### Computed transverse speed of sound and mean nearest-neighbour distance for crystals that contain aluminium

Each row is one of 8 crystals that contain aluminium, with its transverse speed of sound and mean nearest-neighbour distance as calculated with r2SCAN in the unnamed code.

| crystal | structure | transverse speed of sound (km/s) | mean nearest-neighbour distance (Å) |
|---|---|---|---|
| Sc3Al2N5 | Immm | 6.2 | 2.1086 |
| InAlN2 | P-4m2 | 3.9 | 1.9753 |
| Al2Ga2AsP3 | Fmm2 | 3.8 | 2.3770 |
| Al4Ni3Ru | Im-3m | 3.6 | 2.5091 |
| Al2Ga2As3P | Fmm2 | 3.4 | 2.4071 |
| TaAlCoNi | P4mm | 3.1 | 2.4953 |
| AlGa2In3As6 | C222 | 2.6 | 2.5154 |
| Al3Cd | P-6m2 | 2.5 | 2.8329 |

If we look down the mean nearest-neighbour distance column, Al3Cd has the largest mean nearest-neighbour distance, 2.8329 Å, while InAlN2 has the smallest mean nearest-neighbour distance, 1.9753 Å. There's a trend here: go to a higher transverse speed of sound and the mean nearest-neighbour distance tends to be smaller. Not every pair fits. With 6.2 km/s, Sc3Al2N5 has a higher transverse speed of sound than InAlN2 (3.9 km/s), and still its mean nearest-neighbour distance of 2.1086 Å is larger than that of InAlN2, 1.9753 Å.